This table gives calculated values of lattice parameter a and density for 13 crystals of space group I4/mmm that contain carbon. The calculations were done with LDA in CP2K 2026.2. The mean atomic mass is fixed by the formula alone, so it does not depend on the calculations.

```
crystal  a (Å)  density (g/cm³)  mean atomic mass (u)
Si2C      3.30            2.422                  22.7
Sc2BC2    3.27            3.695                  24.9
Ti2CS2    4.01            3.534                  34.4
YC2       3.58            4.795                  37.6
YNi2B2C   3.47            6.497                  40.0
LaC2      3.87            5.558                  54.3
Zr4P4C    4.55            4.007                  55.6
YAg2B2C   3.71            7.165                  56.4
Zr4CN2    4.54            7.083                  57.8
Sn2CS2    4.72            6.004                  62.7
Ti2Te2C   4.07            5.637                  72.6
Zr4Sb4C   4.53            5.452                  96.0
Zr4Bi4C   4.56            7.271                 134.8
```

There is a tendency here: the larger the lattice parameter a, the higher the mean atomic mass. It does not hold for every pair. Compare Zr4P4C with Ti2Te2C. Although Zr4P4C has the larger lattice parameter a of the two (4.55 Å and 4.07 Å), its mean atomic mass of 55.6 u is lower than the 72.6 u of Ti2Te2C. Comparing Ti2CS2 with YNi2B2C gives another counter-example. Of the two, Ti2CS2 has the larger lattice parameter a, 4.01 Å rather than 3.47 Å, and yet the mean atomic mass of Ti2CS2, 34.4 u, is lower than the 40.0 u found for YNi2B2C. Two crystals can share nearly the same lattice parameter a and still differ in mean atomic mass: Zr4P4C has 4.55 Å and 55.6 u, while Zr4Bi4C has 4.56 Å and 134.8 u.